Results for films with (100) faces: work function and net spin moment per atom

The following table covers 10 films with (100) faces. It shows their calculated work function and net spin moment per atom, obtained with PBE in Quantum ESPRESSO 7.5.

| crystal | crystal structure | film | work function (eV) | net moment per atom (μB) |
|---|---|---|---|---|
| LaCoSi(100) | P4/nmm | 10.1 Å | 2.946 | 0.00 |
| VCoCu(100) | I4mm | 7.5 Å | 4.168 | 0.26 |
| MnFeGe4(100) | – | 9 Å, Ge at the surface | 4.516 | 0.54 |
| YFeAsS(100) | P4/nmm | 6.7 Å | 4.677 | 0.55 |
| CoIrRu(100) | Imm2 | 6.7 Å | 4.596 | 0.57 |
| Ni2Rh3(100) | C2/m | 3.8 Å | 4.823 | 0.71 |
| MnCoAs2(100) | Pmn2_1 | 6.9 Å | 4.686 | 0.75 |
| Co3NiCu2(100) | C2/m | 6.2 Å | 4.984 | 0.98 |
| FePd3(100) | Pmmn | 8.9 Å | 4.944 | 1.04 |
| FeNi3(100) | I4/mmm | 5.3 Å | 4.699 | 1.28 |

On the whole, a larger work function goes with a larger net spin moment per atom in this table. A few crystals may not follow this. The tendency does not hold everywhere. Take Co3NiCu2(100) and FeNi3(100). The work function of Co3NiCu2(100) is 4.984 eV and that of FeNi3(100) is 4.699 eV, so Co3NiCu2(100) has the larger work function. Even so, the net spin moment per atom of Co3NiCu2(100) is smaller than that of FeNi3(100), 0.98 μB compared with 1.28 μB.

Co3NiCu2(100) has the largest work function in the table, 4.984 eV. At the other end, LaCoSi(100) has the smallest work function, 2.946 eV. MnCoAs2(100) has a work function of 4.686 eV and FeNi3(100) one of 4.699 eV, so the two are nearly equal in this respect. Their net spin moment per atom tells a different story: 0.75 μB for MnCoAs2(100), 1.28 μB for FeNi3(100).